### Crystals that contain tungsten: formation energy and volume per atom

Below are 16 crystals that contain tungsten with their formation energy and volume per atom. Each value was calculated in SevenNet with SevenNet-l3i5.

| crystal | structure | formation energy (eV/atom) | volume per atom (Å³) |
|---|---|---|---|
| MnWB8 | P2/m | -0.193 | 8.16 |
| TaWCN | Pmm2 | -0.506 | 10.70 |
| WMoSi2C4 | P3m1 | 0.176 | 11.65 |
| Mn2Co4WMoP4 | Pm | -0.615 | 11.74 |
| NiWSi | Amm2 | -0.282 | 12.54 |
| CoNiIrW | Pmmm | -0.121 | 12.98 |
| Nb2Co7WMo3 | R3m | -0.126 | 13.07 |
| Nb3Al2W3C4 | P3m1 | -0.229 | 13.17 |
| TaWSiC | R3m | -0.251 | 13.49 |
| Ru4W | I4/m | 0.020 | 14.40 |
| ZrTiW2Si4 | Pm | -0.469 | 15.12 |
| TiNb3Ru5W | Pm | -0.267 | 15.77 |
| Zr2TiWSi4 | Pm | -0.679 | 16.07 |
| ZrAl6W | P4/mmm | -0.348 | 16.17 |
| TaW2 | Fmmm | -0.099 | 16.78 |
| TiTaW | Imma | -0.079 | 17.10 |

Knowing the formation energy of a crystal here does not help predict its volume per atom. For the 4 crystals that contain titanium, the volume per atom averages 16.02 Å³. For the remaining crystals it averages 12.90 Å³.